### Computed elastic constant C33 and elastic constant C11 for crystals that contain aluminium

Listed here are elastic constant C33 and elastic constant C11 for 10 crystals that contain aluminium. The values were obtained from calculations with PBE in VASP.

```
crystal            C33 (GPa)  C11 (GPa)
AlGaB2N4 (P3m1)       637.94        386
AlIn3Sb3As (R3m)       79.40         75
AlInO3 (R3m)          303.88        287
AlB2N3 (I-4m2)        592.99        652
Al2InP3 (P3m1)        147.41        135
AlCuSeS (R3m)          32.72        125
Al3In2SbAs4 (R3m)     110.09        101
AlInO3 (R3c)          239.52        352
GaAlSb2 (R3m)          95.86         90
MgAlGaSe4 (R3m)        47.27         75
```

The elastic constant C33 is highest for AlGaB2N4 and lowest for AlCuSeS, with values of 637.94 GPa and 32.72 GPa respectively. Where the elastic constant C33 is higher, the elastic constant C11 is usually higher too. An exception is seen for AlIn3Sb3As and AlCuSeS: AlIn3Sb3As has the higher elastic constant C33 of the two (79.40 GPa against 32.72 GPa), yet its elastic constant C11 is lower (75 GPa against 125 GPa). A mean elastic constant C33 of 95.12 GPa is found for the 3 crystals that contain antimony. For the others, the mean is 285.96 GPa.

Calculations of this kind leave open whether all of these crystals can be made, and some of them exist only on paper.